Below are bulk modulus, basal-plane thermal expansion coefficient at 300 K, transverse speed of sound and Poisson's ratio of 6 crystals of three elements, all computed with PET-OMAD-S using UPET.

| crystal | structure | bulk modulus (GPa) | basal-plane thermal expansion coefficient at 300 K (×10⁻⁶/K) | transverse speed of sound (km/s) | Poisson's ratio |
|---|---|---|---|---|---|
| LiAlO2 | R-3m | 140.03 | 12.58 | 5.33 | 0.219 |
| GaAlN2 | P4/mmm | 228.94 | 9.01 | 5.42 | 0.201 |
| Mg2PI | R-3m | 46.48 | 16.30 | 2.61 | 0.270 |
| Sc2AlN3 | I4/mmm | 207.96 | 13.34 | 6.24 | 0.185 |
| MgZnTe2 | P3m1 | 40.92 | 14.06 | 1.82 | 0.332 |
| ScAlN2 | P4/mmm | 207.00 | 12.11 | 6.44 | 0.172 |

Values of bulk modulus run from 40.92 GPa (MgZnTe2) up to 228.94 GPa (GaAlN2). Where the basal-plane thermal expansion coefficient at 300 K is larger, the bulk modulus is usually lower.

An exception: Mg2PI has the larger basal-plane thermal expansion coefficient at 300 K (16.30 ×10⁻⁶/K against 14.06 ×10⁻⁶/K for MgZnTe2) but a higher bulk modulus (46.48 GPa against 40.92 GPa). Mean bulk modulus: 214.63 GPa for the 3 crystals that contain nitrogen, 75.81 GPa for the others.